Calculated work function and surface energy of films with (110) faces

The following table contains calculated work function and surface energy for 11 films with (110) faces. The calculations were done with PBE in Quantum ESPRESSO 7.5.

```
crystal       crystal structure    film  work function (eV)  surface energy (J/m²)
Nb4PBr(110)                P4mm   4.8 Å               4.105                    1.0
PbSe(110)             rock salt   6.6 Å               4.389                    0.5
ScAuSn(110)        half-Heusler   9.2 Å               4.027                    1.2
InSn(110)                P4/mmm   7.0 Å               3.975                    0.4
Ni4Mo(110)                 I4/m  12.2 Å               4.529                    2.5
TiCu(110)                P4/nmm   8.8 Å               4.333                    1.8
CdCu2(110)               I4/mmm  10.9 Å               4.484                    1.0
Li2SnPb(110)            Heusler   9.9 Å               3.495                    0.5
AlRu(110)             CsCl type   8.5 Å               4.696                    2.2
LaMgHg2(110)            Heusler   5.3 Å               3.560                    0.7
RhRe(110)                P4/mmm   7.6 Å               4.801                    2.8
```

Looking at the work functions and surface energies together, a larger work function is mostly accompanied by a higher surface energy. For PbSe(110) and ScAuSn(110), the trend is reversed: PbSe(110) has the larger work function of the two (4.389 eV and 4.027 eV), but the surface energy of PbSe(110) (0.5 J/m²) is lower than that of ScAuSn(110) (1.2 J/m²).